Table of band gaps for crystals of space group R-3m

For 6 crystals of space group R-3m, the table gives the band gaps as calculated with r2SCAN+D3(BJ) in VASP. Relaxation of the crystal structures had been done with PBE+D3(BJ) before the present calculations. The mean atomic mass is not a result of the calculations but follows directly from the formula.

```
crystal   mean atomic mass (u)  band gap (eV)
Sb2Se3                    96.1            0.0
Sb2Te3                   125.3            0.0
BiSbTe3                  142.7            0.2
Sb2TeSe2                 105.8            0.3
Sb2S3                     67.9            0.4
CdCl2                     61.1            4.1
```

In most cases, where the mean atomic mass is higher, the band gap is smaller. The tendency does not hold for BiSbTe3 and Sb2Se3. Although BiSbTe3 has a higher mean atomic mass (142.7 u, compared with 96.1 u), its band gap is larger: 0.2 eV against 0.0 eV. Taking the 3 crystals that contain tellurium as a group, their mean band gap is 0.2 eV, against 1.5 eV for all others.